The elastic constant C11, volume per atom and formation energy of 18 crystals of space group P3m1 are given in the table. All of them were obtained from calculations with PET-OMat-S in UPET.

\begin{tabular}{lrrr}
\hline
crystal & C11 (GPa) & volume per atom (Å³) & formation energy (eV/atom) \\
\hline
ZrNb4VN6 & 337 & 10.90 & -1.074 \\
TaVMoP3 & 281 & 14.60 & -0.785 \\
MgCd2Se2S & 108 & 21.82 & -0.744 \\
Al3NiPd & 213 & 15.02 & -0.678 \\
Pb2SeS & 48 & 35.24 & -0.477 \\
Mn2NiSeS2 & 108 & 15.52 & -0.384 \\
Cd2PbTe3 & 37 & 40.13 & -0.372 \\
TiAl3Co & 173 & 15.88 & -0.289 \\
Al2GaAs2N & 109 & 19.33 & -0.276 \\
AlCuIr & 268 & 13.86 & -0.236 \\
CdHg4S5 & 72 & 26.84 & -0.228 \\
Co2NiMo2Si4 & 231 & 13.87 & -0.164 \\
Pt2IrMo3Si3 & 247 & 17.08 & -0.154 \\
AlCo2Cu & 233 & 11.99 & -0.008 \\
Co2NiCu & 298 & 11.05 & 0.038 \\
In2CoNi2 & 138 & 16.03 & 0.088 \\
Ni2AgIr3 & 410 & 13.98 & 0.179 \\
Ge7C & 121 & 20.88 & 0.340 \\
\hline
\end{tabular}

The elastic constant C11 is highest for Ni2AgIr3 (410 GPa) and lowest for Cd2PbTe3 (37 GPa). On the whole, the volume per atom goes down as the elastic constant C11 goes up: where the elastic constant C11 is higher, the volume per atom is mostly smaller. The tendency does not hold for TaVMoP3 and AlCo2Cu. Although TaVMoP3 has a higher elastic constant C11 (281 GPa against 233 GPa), its volume per atom (14.60 Å³) is larger than that of AlCo2Cu (11.99 Å³). Among the 3 crystals that contain cadmium, the elastic constant C11 averages 72 GPa, while the other crystals average 214 GPa.

These calculations say nothing about whether every one of these crystals can be synthesised, and some exist only on paper.